The table below lists maximum atomic spin moment and volume per atom for 8 crystals of space group I4_1md, calculated with PBEsol in VASP 6.6.1. Mean atomic mass comes directly from the chemical formula, not from the calculations.

| crystal | mean atomic mass (u) | max. spin moment of an atom (μB) | volume per atom (Å³) |
|---|---|---|---|
| FeNiB2 | 34.0 | 0.835 | 7.762 |
| VGeO4 | 31.3 | 0.988 | 9.599 |
| MnCr2O4 | 31.8 | 4.198 | 10.334 |
| NbCrO4 | 34.8 | 2.693 | 10.686 |
| TiTaO4 | 48.8 | 0.503 | 11.141 |
| V2SO2 | 33.2 | 1.035 | 14.086 |
| V2SeO2 | 42.6 | 1.134 | 14.326 |
| V2TeO2 | 52.3 | 1.353 | 15.234 |

The largest maximum atomic spin moment in the table belongs to MnCr2O4 at 4.198 μB, the smallest to TiTaO4 at 0.503 μB. The data show no consistent pattern between volume per atom and maximum atomic spin moment.